**Sheets that contain tellurium: minimum direct gap and layer spacing**

The table lists the minimum direct gap and layer spacing of 16 sheets that contain tellurium. All values were calculated with PBE+D3(BJ) in VASP 6.6.1.

\begin{tabular}{lrrr}
\hline
crystal & form & minimum direct gap (eV) & layer spacing (Å) \\
\hline
WTeS & 5 layers & 1.48 & 6.501 \\
GaTe & parallel, Te over Te & 1.51 & 9.097 \\
MoTeSe & turned 180°, Te over Se & 0.82 & 7.256 \\
ScSbTeSe2 & 2 layers & 0.46 & 9.625 \\
Re3Te2Se2Br & 2 layers & 0.86 & 8.787 \\
In4TeSe2S & 2 layers & 1.09 & 8.476 \\
BiSbTe2S & parallel, Te over Sb & 0.67 & 10.021 \\
InSbTe2S & 3 layers & 0.65 & 9.394 \\
Sb2TeSeS & parallel, Te over Se & 0.43 & 9.526 \\
Sb2Te2Se & parallel, Se over Te & 0.42 & 10.852 \\
GaInTeSe & parallel, Te over In & 1.08 & 8.316 \\
MoTe2 & turned 180°, Te over Mo & 1.15 & 6.855 \\
Sb2TeSe2 & turned 180°, Se over Te & 0.53 & 10.610 \\
InBi2SbTe3Se3 & 2 layers & 0.64 & 9.786 \\
SbAsTe2S & 2 layers & 0.70 & 9.526 \\
ScBi2SbTe6 & 2 layers & 0.60 & 10.152 \\
\hline
\end{tabular}

The layer spacing and the minimum direct gap mostly move in opposite ways. A crystal with a larger layer spacing usually has a smaller minimum direct gap. Not every pair follows the trend. Take GaTe and MoTeSe, with a layer spacing of 9.097 Å and 7.256 Å. The minimum direct gap values are 1.51 eV and 0.82 eV. So the minimum direct gap of GaTe is larger, against the trend. Of all the crystals, GaTe has the largest minimum direct gap. It is 1.51 eV. At the other end stands Sb2Te2Se, with 0.42 eV. Split the table in two. The 9 crystals that contain antimony have a mean minimum direct gap of 0.57 eV. The rest have 1.14 eV.